# Lead-doped crystals: substitution energy and maximum gap near the Fermi level

Below are the substitution energy and maximum gap near the Fermi level of 9 lead-doped crystals. They were calculated with the unnamed code, using rVV10.

```
crystal,crystal structure,defect,substitution energy (eV),max. gap near the Fermi level (eV)
BN,P6_3/mmc,"Pb-doped, cell of 48 atoms",7.930,2.839
Bi4Se3S3,Pm,"Pb-doped, cell of 40 atoms",0.460,1.143
Sb2S3,Pnma,"Pb-doped, cell of 40 atoms",0.236,1.176
SiBi4Te7,P-3m1,"Pb-doped, cell of 48 atoms",0.030,0.355
Sb2TeSe2,R3m,"Pb-doped, cell of 35 atoms",-0.218,0.330
As2Te3,R-3m,"Pb-doped, cell of 35 atoms",-0.331,0.238
Ge2Sb2Te5,P-3m1,"Pb-doped, cell of 36 atoms",-0.353,0.362
HgSe,P3_221,"Pb-doped, cell of 24 atoms",-0.459,0.481
GeSb2Te2Se2,R3m,"Pb-doped, cell of 28 atoms",-0.509,0.265
```

- A higher substitution energy generally went together with a larger maximum gap near the Fermi level.
- Against this tendency, the maximum gap near the Fermi level of Pb-doped Sb2TeSe2 (0.330 eV) was smaller than that of Pb-doped HgSe (0.481 eV), even though its substitution energy was higher (−0.218 eV against −0.459 eV).
- The mean maximum gap near the Fermi level was 0.310 eV for the 5 crystals that contain tellurium, and 1.410 eV for the rest.

Each defect was neutral, and its energy was calculated for atoms exchanged with the pure elements.